## Calculated densities of states near the Fermi level for crystals that contain boron

Calculated densities of states near the Fermi level of 14 crystals that contain boron (r2SCAN, the unnamed code). Geometries come from a prior relaxation with PBE. Mean atomic masses follow from the formulas, not from the calculations.

```
crystal             mean atomic mass (u)  DOS within 0.2 eV of the Fermi level (states/eV per atom)
FeB (Pnma)                            33                                                       0.57
Fe3CoB2 (Fmm2)                        41                                                       0.53
FePdB2 (I-4m2)                        46                                                       0.41
FeCo3B2 (Fmm2)                        42                                                       0.40
Mn6Zn2BN (P4/mmm)                     49                                                       0.40
TiFeB2 (Pmn2_1)                       31                                                       0.34
Hf2Pt3Rh3B2 (P4mm)                   127                                                       0.32
Mn2WB4 (Immm)                         48                                                       0.29
LiAuB2C2 (P-3m1)                      42                                                       0.24
LiHgB2C2 (P-3m1)                      42                                                       0.22
Al2CoB6 (R-3m)                        20                                                       0.20
AlGaInBSb4 (Cm)                       89                                                       0.06
LiAgB2C2 (P-3m1)                      27                                                       0.06
GaInBAs3 (P3m1)                       70                                                       0.04
```

No clear link between mean atomic mass and density of states near the Fermi level appears in these data.